Here we compare 15 crystals of space group R-3m by their shear modulus, elastic constant C44 and elastic constant C13. All values come from calculations with SevenNet-0+D3(BJ) in SevenNet 0.13.0.

```
crystal     shear modulus (GPa)  C44 (GPa)  C13 (GPa)
Y4HfSi3O14                101.3      121.5      168.7
Sc4AlN5                   116.9      121.8      155.1
ScGa6InN8                  84.4       85.7      113.7
Y6ScInN8                   82.9       81.7       99.3
ScAl6InN8                 137.3      140.6       82.3
SnSiO4                     25.1       16.4       77.5
Sb2Te3                     12.2       14.1       36.3
Sb2Se3                     13.9       16.3       34.5
Sb2S3                      13.9       17.3       34.2
Cs2CdTe2O6                 16.3       10.8       24.5
CsNaF2                     15.3       19.1       21.0
KNa4AgSb2                   5.2        2.7       13.4
KNa4LiSb2                   8.6        7.4       11.9
CdI2                        7.3        4.8        9.6
RbKSn2O3                   16.2        9.4        2.4
```

The elastic constant C13 ranges from 2.4 GPa for RbKSn2O3 to 168.7 GPa for Y4HfSi3O14. In most cases, a crystal with a higher elastic constant C13 also shows a higher elastic constant C44.

Sb2Te3 runs against this tendency: its elastic constant C13 is higher than that of CsNaF2 (36.3 GPa against 21.0 GPa), yet its elastic constant C44 is lower (14.1 GPa against 19.1 GPa). Crystals that contain nitrogen, 4 in this table, reach a mean elastic constant C13 of 112.6 GPa, while the others average 39.5 GPa. When one element moves down its group and the rest stays the same, the elastic constant C13 increases each time: Sb2S3 34.2 GPa, Sb2Se3 34.5 GPa, Sb2Te3 36.3 GPa.